For 12 crystals that contain tin, the elastic constant C12, mean nearest-neighbour distance, longitudinal speed of sound and minimum optical phonon frequency were calculated in UPET at the PET-MAD-S 1.6 level and are listed in the table.

| crystal | structure | C12 (GPa) | mean nearest-neighbour distance (Å) | longitudinal speed of sound (km/s) | min. optical phonon at Γ (cm⁻¹) |
|---|---|---|---|---|---|
| Ge2SnN4 | R3m | 127.61 | 1.979 | 7.5 | 129.8 |
| SiSnC | P3m1 | 58.02 | 2.105 | 6.2 | 77.8 |
| Si5Ge6Sn3 | R3m | 40.88 | 2.457 | 4.9 | 31.7 |
| Cu4PdSn | F-43m | 103.76 | 2.572 | 4.2 | 44.9 |
| InCu4Sn | F-43m | 84.52 | 2.655 | 3.9 | 47.2 |
| MgSn2As2 | R-3m | 28.44 | 2.776 | 3.7 | 62.7 |
| Ag3Pd3Sn2 | R3m | 94.77 | 2.789 | 3.7 | 45.4 |
| CuAgSn | R3m | 64.50 | 2.689 | 3.6 | 66.0 |
| PdSnH6 | R-3 | 3.10 | 1.717 | 3.5 | 153.8 |
| SnPb6Se7 | R-3m | 26.94 | 3.078 | 3.2 | 19.5 |
| Ba4CdHgSn2 | R-3m | 17.44 | 3.642 | 2.9 | 32.1 |
| InAuSn2 | P-3m1 | 45.61 | 2.884 | 2.7 | 58.5 |

At the two ends of the mean nearest-neighbour distance range are Ba4CdHgSn2, with 3.642 Å, and PdSnH6, with 1.717 Å. Crystals with a larger mean nearest-neighbour distance mostly have a lower longitudinal speed of sound. Compare Cu4PdSn and PdSnH6: the mean nearest-neighbour distance of Cu4PdSn is larger (2.572 Å against 1.717 Å), while its longitudinal speed of sound of 4.2 km/s is higher than the 3.5 km/s of PdSnH6.